We calculate the bulk modulus and elastic constant C11 of 7 crystals of space group Fm-3m that contain chlorine with PBE in the unnamed plane-wave code, and the table below gives the results. We take the mean atomic mass from the formula, not from the calculations.

```json
[
  {"crystal": "Li6MnCl8", "bulk modulus (GPa)": 27.33, "mean atomic mass (u)": 25.35, "C11 (GPa)": 42.94},
  {"crystal": "Tl2WCl6", "bulk modulus (GPa)": 13.16, "mean atomic mass (u)": 89.48, "C11 (GPa)": 17.97},
  {"crystal": "K2WCl6", "bulk modulus (GPa)": 12.38, "mean atomic mass (u)": 52.75, "C11 (GPa)": 17.95},
  {"crystal": "Rb2WCl6", "bulk modulus (GPa)": 10.42, "mean atomic mass (u)": 63.05, "C11 (GPa)": 15.57},
  {"crystal": "Rb2TaCl6", "bulk modulus (GPa)": 10.04, "mean atomic mass (u)": 62.73, "C11 (GPa)": 15.16},
  {"crystal": "Cs2WCl6", "bulk modulus (GPa)": 8.55, "mean atomic mass (u)": 73.60, "C11 (GPa)": 12.98},
  {"crystal": "Cs2HfCl6", "bulk modulus (GPa)": 8.17, "mean atomic mass (u)": 73.00, "C11 (GPa)": 12.85}
]
```

Of all entries, Li6MnCl8 shows the highest elastic constant C11 (42.94 GPa) and Cs2HfCl6 the lowest elastic constant C11 (12.85 GPa). The order by elastic constant C11 and the order by bulk modulus match for every crystal in the table. The series K2WCl6 17.95 GPa, Rb2WCl6 15.57 GPa, Cs2WCl6 12.98 GPa replaces one element by the next one down the group, and each step lowers the elastic constant C11.